For 11 crystals that contain cobalt, the table gives the mean nearest-neighbour distance and Young's modulus, as calculated with EAM in LAMMPS.

| crystal | structure | mean nearest-neighbour distance (Å) | Young's modulus (GPa) |
|---|---|---|---|
| CoWMo2 | C2/m | 2.63 | 257.07 |
| Co2Ni4PdPt | Pmmm | 2.54 | 164.56 |
| Co2NiPd | Pmmm | 2.52 | 145.42 |
| Co3NiCu4 | Pm | 2.50 | 168.34 |
| AlCo4Ni2Pt | R-3m | 2.47 | 140.53 |
| Fe14CoPd | Pm-3m | 2.47 | 201.59 |
| CoCu5Pt | Cm | 2.51 | 146.76 |
| Co2NiPt | I4/mmm | 2.55 | 158.02 |
| CoNiCu2 | P4mm | 2.50 | 166.27 |
| FeCo4Ni | P3m1 | 2.50 | 158.69 |
| AlFeCo2 | Heusler | 2.51 | 174.09 |

The highest Young's modulus belongs to CoWMo2, at 257.07 GPa. The lowest belongs to AlCo4Ni2Pt, at 140.53 GPa. Sorting by mean nearest-neighbour distance gives no clear order in the Young's modulus. The 7 crystals that contain nickel have a mean Young's modulus of 157.40 GPa, the others one of 194.88 GPa.